Computed values of volume per atom and minimum direct gap for crystals that contain oxygen

The following table gives calculated values for the volume per atom and minimum direct gap of 10 crystals that contain oxygen. All values come from PBE calculations performed in GPAW. Whether each of these crystals can actually be made is not settled by such calculations, and some are known only on paper.

| crystal | volume per atom (Å³) | minimum direct gap (eV) |
|---|---|---|
| SrSnO2 (R3m) | 19.341 | 2.45 |
| Y4AsClO4 (P2/m) | 17.344 | 1.24 |
| KZn4PO3 (P-6m2) | 16.182 | 0.50 |
| Sr2In2O5 (Ima2) | 16.073 | 0.99 |
| Ba2ScNbO6 (P4/mmm) | 14.314 | 0.73 |
| NaTlO2 (R-3m) | 14.007 | 0.74 |
| ZrIn2PbO6 (R32) | 13.956 | 2.16 |
| AlInCO (P6_3mc) | 12.629 | 0.30 |
| ZrHf3O8 (P-4m2) | 11.355 | 4.36 |
| NbAlO4 (P-4m2) | 10.052 | 2.22 |

The minimum direct gap ranges from 0.30 eV for AlInCO to 4.36 eV for ZrHf3O8. In these data the volume per atom shows no consistent dependence on the minimum direct gap.